## A table of computed lattice thermal conductivity at 300 K and phonon-limited electron mobility at 300 K for crystals that contain nitrogen

Using r2SCAN in VASP, we computed the lattice thermal conductivity at 300 K and phonon-limited electron mobility at 300 K of 13 crystals that contain nitrogen. The table summarizes these results. Mobilities combine HSE06 bands (VASP) with GGA electron–phonon couplings (Quantum ESPRESSO).

| crystal | structure | lattice thermal conductivity at 300 K (W/(m K)) | electron mobility at 300 K (cm²/(V s)) |
|---|---|---|---|
| AlN | wurtzite | 336.1 | 842 |
| AlN | P4_2/mnm | 247.5 | 1080 |
| GaN | zinc blende | 216.1 | 2089 |
| GaAlN2 | Pmc2_1 | 138.4 | 964 |
| GaAlN2 | Pmn2_1 | 138.3 | 915 |
| GaAl3N4 | P-43m | 127.7 | 474 |
| GaAlN2 | I-42d | 97.2 | 1003 |
| AlN | rock salt | 81.3 | 808 |
| Hf2N2O | I4/mmm | 27.7 | 182 |
| Ti2N2O | I4/mmm | 24.5 | 300 |
| MgHfN2 | R-3m | 20.0 | 281 |
| Mg3BN3 | P4/mmm | 17.1 | 175 |
| MgZrN2 | R-3m | 16.2 | 278 |

Among these crystals, the lattice thermal conductivity at 300 K is highest for AlN (wurtzite) (336.1 W/(m K)). It is lowest for MgZrN2 (16.2 W/(m K)). Crystals with a higher lattice thermal conductivity at 300 K tend to have a higher phonon-limited electron mobility at 300 K. The trend is not strict. The trend does not hold for AlN (wurtzite) and GaAlN2 (I-42d). AlN (wurtzite) has a lattice thermal conductivity at 300 K of 336.1 W/(m K), which is higher than the 97.2 W/(m K) of GaAlN2 (I-42d). Its phonon-limited electron mobility at 300 K of 842 cm²/(V s) is still lower than the 1003 cm²/(V s) of GaAlN2 (I-42d). Averaged over the 3 crystals that contain magnesium, the lattice thermal conductivity at 300 K is 17.8 W/(m K). The other crystals give a mean of 143.5 W/(m K).